The following data cover 6 crystals that contain caesium. For each, the table gives the density, mean nearest-neighbour distance, band gap and effective electron mass, calculated with PBE in GPAW.

| crystal | structure | density (g/cm³) | mean nearest-neighbour distance (Å) | band gap (eV) | electron mass (mₑ) |
|---|---|---|---|---|---|
| Cs3RbCl4 | Cmmm | 3.6 | 3.5572 | 4.942 | 0.4 |
| Cs2SnPbICl5 | Pmmm | 3.8 | 3.0619 | 1.176 | 0.3 |
| Cs4KF5 | C2/m | 4.1 | 2.9031 | 5.362 | 0.4 |
| CsRbSnBrCl5 | Imm2 | 3.3 | 2.7801 | 2.229 | 0.6 |
| Cs3RbGa4S8 | C2 | 3.3 | 2.6610 | 2.960 | 0.3 |
| CsAlH4 | Pnma | 2.3 | 1.8792 | 5.039 | 1.1 |

The density and the mean nearest-neighbour distance tend to go together here. Where the density is higher, the mean nearest-neighbour distance is mostly larger as well. Cs4KF5 and Cs3RbCl4 show an exception. The density is higher for Cs4KF5 (4.1 g/cm³, against 3.6 g/cm³ for Cs3RbCl4), yet the mean nearest-neighbour distance of Cs4KF5 is smaller: 2.9031 Å against 3.5572 Å. Of the crystals listed, Cs4KF5 has the highest density, at 4.1 g/cm³, and CsAlH4 has the lowest density, at 2.3 g/cm³.